Point defects in crystals that contain sulfur and their maximum atomic spin moment and gap between filled and empty levels

What follows is a table of 7 point defects in crystals that contain sulfur with their maximum atomic spin moment and gap between filled and empty levels. None of the values is measured. All were calculated at the optB88-vdW level using SIESTA 5.4.2. The geometry of each crystal comes from an earlier relaxation with PBE.

```json
[
  {"crystal": "CdS", "crystal structure": "I-4m2", "defect": "25% Mn, +2% biaxial strain in the (001) plane", "max. spin moment of an atom (μB)": 4.49, "gap between filled and empty levels (eV)": 0.567},
  {"crystal": "MnS", "crystal structure": "R-3m", "defect": "Fe-doped, cell of 28 atoms", "max. spin moment of an atom (μB)": 4.26, "gap between filled and empty levels (eV)": 0.000},
  {"crystal": "Cr2CdS4", "crystal structure": "spinel", "defect": "Au-doped, cell of 28 atoms", "max. spin moment of an atom (μB)": 3.02, "gap between filled and empty levels (eV)": 0.000},
  {"crystal": "KCrS2", "crystal structure": "R-3m", "defect": "Cr vacancy, cell of 27 atoms", "max. spin moment of an atom (μB)": 2.62, "gap between filled and empty levels (eV)": 0.000},
  {"crystal": "BaSeS", "crystal structure": "Cc", "defect": "As-doped, cell of 24 atoms", "max. spin moment of an atom (μB)": 0.48, "gap between filled and empty levels (eV)": 0.190},
  {"crystal": "LiAl5S8", "crystal structure": "F-43m", "defect": "Al vacancy (6-fold site), cell of 27 atoms", "max. spin moment of an atom (μB)": 0.43, "gap between filled and empty levels (eV)": 0.294},
  {"crystal": "Sn2SeS3", "crystal structure": "R-3m", "defect": "As-doped, cell of 24 atoms", "max. spin moment of an atom (μB)": 0.39, "gap between filled and empty levels (eV)": 0.000}
]
```

The maximum atomic spin moment spans from 0.39 μB for As-doped Sn2SeS3 up to 4.49 μB for CdS with 25% Mn. Knowing the gap between filled and empty levels of a crystal in this table tells us little about its maximum atomic spin moment.